## The mean nearest-neighbour distance and surface energy of films with (11-20) faces that contain nitrogen

Here we collect 15 films with (11-20) faces that contain nitrogen and list their mean nearest-neighbour distance and surface energy. All values were calculated with PET-OMAD-S+D3(BJ), using UPET 0.3.1.

| crystal | crystal structure | film | mean nearest-neighbour distance (Å) | surface energy (J/m²) |
|---|---|---|---|---|
| Al3AsPN(11-20) | P3m1 | 3.7 Å | 2.0891 | 0.623 |
| AlGaPN(11-20) | P3m1 | 6.9 Å | 1.9745 | 0.832 |
| Al2PN(11-20) | P3m1 | 6.9 Å | 1.9610 | 0.842 |
| AlBN2(11-20) | P3m1 | 10.0 Å | 1.5951 | 1.383 |
| InN(11-20) | wurtzite | 3.6 Å | 2.0539 | 1.546 |
| GaBPN(11-20) | R3m | 6.4 Å | 1.6972 | 1.840 |
| Sc2AlInN4(11-20) | P3m1 | 6.9 Å | 1.9683 | 1.894 |
| ZnSiN2(11-20) | R3m | 4.6 Å | 1.7390 | 1.899 |
| ScGaN2(11-20) | P3m1 | 5.0 Å | 1.9253 | 1.922 |
| GaInN2(11-20) | R-3m | 6.3 Å | 2.0180 | 1.995 |
| AlGaInN3(11-20) | P3m1 | 4.9 Å | 1.8834 | 2.099 |
| GaAlN2(11-20) | P3m1 | 6.3 Å | 1.8411 | 2.503 |
| YScInN3(11-20) | P3m1 | 10.1 Å | 2.1704 | 2.665 |
| YScAlN3(11-20) | P3m1 | 9.5 Å | 2.0462 | 2.732 |
| AlN(11-20) | wurtzite | 9.3 Å | 1.8407 | 2.847 |

The mean nearest-neighbour distance runs from 1.5951 Å for AlBN2(11-20) up to 2.1704 Å for YScInN3(11-20). If you look for a link between mean nearest-neighbour distance and surface energy in these data, you will not find a clear one. Take InN(11-20) and YScAlN3(11-20). Their mean nearest-neighbour distances are close, 2.0539 Å and 2.0462 Å, while their surface energies are clearly apart, 1.546 J/m² and 2.732 J/m².